Below, 8 point defects in crystals that contain silicon are compared by their defect formation energy and maximum gap near the Fermi level, each calculated with r2SCAN as implemented in GPAW.

```
crystal	crystal structure	defect	defect formation energy (eV)	max. gap near the Fermi level (eV)
SiGe	wurtzite	Si-on-Ge antisite, cell of 36 atoms	0.0	0.7
SiGe3	C2/m	Si-on-Ge antisite (next to 2 Ge and 2 Si), cell of 32 atoms	0.0	0.7
Si2GeN4	P2_1/m	Ge-on-Si antisite (site 1 of 2), cell of 28 atoms	2.7	4.3
GeSiC2	P-4m2	C vacancy (next to 4 Ge), cell of 31 atoms	2.8	1.2
Al2SiO5	Pnma	Si-on-Al antisite (6-fold site), cell of 32 atoms	5.8	5.7
Si7SnC8	Pm	Si vacancy (site 1 of 7), cell of 31 atoms	7.4	1.2
SiC	P6_3mc	Si interstitial, cell of 33 atoms	10.6	0.5
Si3Ge3N8	Pm	Si vacancy (site 1 of 3), cell of 27 atoms	10.8	2.3
```

Within this table, the defect formation energy and the maximum gap near the Fermi level show no clear relation to each other. Splitting the table helps here: the 5 crystals that contain germanium average 3.3 eV in defect formation energy, the remaining ones 7.9 eV. Defect energies are given for neutral defects, with atoms exchanged with the pure elements.